Crystals that contain hafnium and their formation energy and density

The table holds calculated formation energy and density. It covers 9 crystals that contain hafnium. The calculations used PBE in Quantum ESPRESSO. The mean atomic mass is taken directly from the formula.

```
crystal               formation energy (eV/atom)  density (g/cm³)  mean atomic mass (u)
Hf2Ta3MoC6 (Cm)                            -0.65            12.87                 88.99
ZrHf3Nb2N6 (P3m1)                          -1.50            10.81                 74.71
Hf4Ti2C3N3 (Pm)                            -1.37            10.70                 73.98
HfSi (Pnma)                                -0.81             9.98                103.29
Zr3HfSi2Ge2 (Pm)                           -0.83             7.45                 81.70
Sr2HfRuO6 (I4/m)                           -2.58             6.96                 55.08
ZrHf2TiCu4Si8 (I4mm)                       -0.47             6.73                 60.93
Sr2ZrHfO6 (R3m)                            -3.26             6.23                 54.09
HfTi3O8 (Imm2)                             -3.13             5.56                 37.51
```

The density and the mean atomic mass tend to rise together. A higher density usually comes with a higher mean atomic mass. Compare ZrHf3Nb2N6 and HfSi. The density of ZrHf3Nb2N6 is higher: 10.81 g/cm³ against 9.98 g/cm³. But its mean atomic mass is lower: 74.71 u against 103.29 u. For HfSi the mean atomic mass is higher than for ZrHf3Nb2N6. The density of HfSi is nonetheless lower. This follows from the volumes per atom, 17.190 Å³ for HfSi and 11.474 Å³ for ZrHf3Nb2N6. The mean density is 6.25 g/cm³ for the 3 crystals that contain oxygen, and 9.76 g/cm³ for the rest. Of all entries, Hf2Ta3MoC6 has the highest density: 12.87 g/cm³. At the other end is HfTi3O8, with 5.56 g/cm³. A calculated result says nothing about synthesis. Some of these crystals are known only on paper.